**Change in volume per atom and distance to the site's neighbours across point defects in crystals that contain arsenic**

The table below lists the change in volume per atom and distance to the site's neighbours of 17 point defects in crystals that contain arsenic, calculated with MACE-MPA-0+D3(BJ) in MACE.

```
crystal     crystal structure                                              defect  change in volume (%)  mean distance to neighbours (Å)
Al5InAs6                   Cm                                              20% Zn                  1.45                           2.4688
InAs              zinc blende                                              3.7% B                 −2.20                           2.2153
AlGa3As3P                  Cm                                            8.33% Ge                 −0.30                           2.4531
Al2Ga2AsP3               Fmm2                          Cd-doped, cell of 32 atoms                  1.62                           2.5385
Sb2AsS2                  C2/m                          Pb-doped, cell of 30 atoms                  1.71                           2.9318
Al2SbAs                Pmn2_1                           P-doped, cell of 32 atoms                 −0.79                           2.3826
Al4SbAs2P                P3m1                          Sn-doped, cell of 32 atoms                  2.54                           2.6214
Ga4In2AsP5                 Cm                          Hg-doped, cell of 24 atoms                 −0.10                           2.5208
AlGa2As3                 P3m1                          Cd-doped, cell of 36 atoms                  1.36                           2.6024
As2S3                  P2_1/c                                            4.17% Br                  1.03                           2.7676
Ga6As5P                  P3m1                                               5% Si                 −0.08                           2.3727
Ga4SbAs3                  R3m                                            6.25% Sn                  1.45                           2.7049
Al2AsP                    R3m                          Te-doped, cell of 28 atoms                  1.14                           2.6658
Al2Ga2As3P               P3m1                                            8.33% Te                  1.22                           2.6595
AlIn2SbAs2               P3m1  12.5% Mg, −1.6% biaxial strain in the (0001) plane                  0.23                           2.6094
Al7As6P                  Imm2                          Ge-doped, cell of 28 atoms                 −0.44                           2.4321
GaAlAs2                   R3m                           S-doped, cell of 28 atoms                 −1.35                           2.4538
```

Crystals with a larger change in volume per atom tend to have a larger distance to the site's neighbours as well, though the trend is not strict. Not every pair follows it, however. For Cd-doped Al2Ga2AsP3 the change in volume per atom is 1.62 % and for As2S3 with 4.17% Br it is 1.03 %, so Cd-doped Al2Ga2AsP3 has the larger change in volume per atom, but its distance to the site's neighbours of 2.5385 Å is smaller than the 2.7676 Å found for As2S3 with 4.17% Br. Al5InAs6 with 20% Zn is also an exception when set beside AlIn2SbAs2 with 12.5% Mg, because its change in volume per atom of 1.45 % is larger than the 0.23 % of AlIn2SbAs2 with 12.5% Mg while its distance to the site's neighbours of 2.4688 Å is smaller than the 2.6094 Å of AlIn2SbAs2 with 12.5% Mg. No crystal here exceeds Sn-doped Al4SbAs2P in change in volume per atom, and none falls below InAs with 3.7% B, whose value of −2.20 % compares with 2.54 % for Sn-doped Al4SbAs2P.